### Calculated elastic constant C11, elastic constant C44, mean nearest-neighbour distance and transverse speed of sound of crystals that contain nickel

Below are 16 crystals that contain nickel with their elastic constant C11, elastic constant C44, mean nearest-neighbour distance and transverse speed of sound. The values come from EAM calculations run in LAMMPS.

```
crystal,structure,C11 (GPa),C44 (GPa),mean nearest-neighbour distance (Å),transverse speed of sound (km/s)
Al7Co2Ni2Cu4,P3m1,141.04,26.4,2.510,2.15
AlNiWMo,F-43m,174.98,65.0,2.718,2.09
CoNiCu2,I-4m2,194.34,102.9,2.522,2.76
CoNi2Pd,I-4m2,198.23,86.4,2.577,2.42
FeNi6Pd,P4/mmm,209.37,103.2,2.504,2.68
Co2Ni3Cu3,P-4m2,211.60,107.5,2.507,2.84
Ni2PdPt,I-4m2,233.50,80.0,2.614,1.97
Co2NiPt,P4/mmm,235.08,91.1,2.547,2.10
FeCo4Ni,P3m1,248.63,54.5,2.505,2.61
CoNiCu2,P4mm,251.88,93.0,2.502,2.69
Ni3Pd,P4/mmm,259.33,87.9,2.506,2.48
Fe4CoNi5,P4/mmm,267.24,105.6,2.507,2.62
FeNiPt,P3m1,272.29,44.5,2.514,1.84
CoNi2Pt,R3m,279.01,57.2,2.503,2.17
Ni2PdPt,R3m,283.23,52.8,2.543,2.08
Fe2Ni5,R-3m,286.00,76.4,2.454,2.95
```

Among these crystals, Fe2Ni5 has the highest transverse speed of sound (2.95 km/s) and FeNiPt the lowest transverse speed of sound (1.84 km/s). As a rule here, the transverse speed of sound is lower in crystals whose mean nearest-neighbour distance is larger. Compare CoNiCu2 (I-4m2) with CoNi2Pt. With 2.522 Å against 2.503 Å, CoNiCu2 (I-4m2) has the larger mean nearest-neighbour distance. Its transverse speed of sound, however, is higher, at 2.76 km/s against 2.17 km/s.